This brief records the ionisation energy, minimum direct gap and mean nearest-neighbour distance calculated for 8 films that contain antimony. All values came from r2SCAN calculations run in VASP.

```
crystal	crystal structure	film	ionisation energy (eV)	minimum direct gap (eV)	mean nearest-neighbour distance (Å)
Na3Sb(0001)	P6_3/mmc	19.1 Å	2.9	1.0	3.101
GaIn2SbAs2(010)	Imm2	6.4 Å	4.7	1.0	2.569
In2SbAs(11-20)	R3m	6.7 Å	5.0	0.8	2.687
Al2InSb3(11-20)	P3m1	8.9 Å	5.0	1.4	2.689
Ga2InSbAs2(11-20)	P3m1	6.4 Å	5.1	0.7	2.528
Al3Sb2As(010)	Imm2	19.1 Å	5.1	1.4	2.534
GaSb(10-10)	wurtzite	3.7 Å	5.1	1.8	2.620
Sb2O3(001)	Pccn	5.4 Å	6.1	0.8	1.981
```

The ionisation energy mostly fell as the mean nearest-neighbour distance rose across the table. Against this, In2SbAs(11-20) had a larger mean nearest-neighbour distance than GaIn2SbAs2(010) (2.687 Å and 2.569 Å), while its ionisation energy was higher (5.0 eV and 4.7 eV). Of all entries, Na3Sb(0001) gave the largest mean nearest-neighbour distance (3.101 Å) and Sb2O3(001) the smallest (1.981 Å).